Volume per atom and density of crystals of space group R3m

This table covers 7 crystals of space group R3m. Listed are volume per atom and density, calculated at the PBEsol level with the unnamed plane-wave code. The mean atomic mass is not a calculated result. It follows from the formula.

```
crystal         mean atomic mass (u)  volume per atom (Å³)  density (g/cm³)
CaZnGaPt                       92.57                  20.3            7.575
CdHg4S5                       107.51                  25.2            7.077
ZnHgTeS                       106.41                  26.5            6.670
Ga4In4Bi4Sb3As                125.89                  32.6            6.419
Ga2SbAs                        84.03                  25.6            5.452
Ga7SbAs6                       75.67                  23.5            5.347
SiGe                           50.36                  21.3            3.925
```

Of all entries, CaZnGaPt shows the highest density and SiGe the lowest: 7.575 g/cm³ against 3.925 g/cm³. Mean atomic mass generally follows density: crystals whose density is higher mostly have a higher mean atomic mass. An exception: CaZnGaPt has a density of 7.575 g/cm³ against 6.419 g/cm³ for Ga4In4Bi4Sb3As, so the higher value, but a mean atomic mass of 92.57 u against 125.89 u, which is lower. Density is mean atomic mass over volume per atom. For Ga4In4Bi4Sb3As the mean atomic mass is higher than for CaZnGaPt, but the volume per atom is larger as well, 32.6 Å³ against 20.3 Å³. That makes Ga4In4Bi4Sb3As the less dense of the two.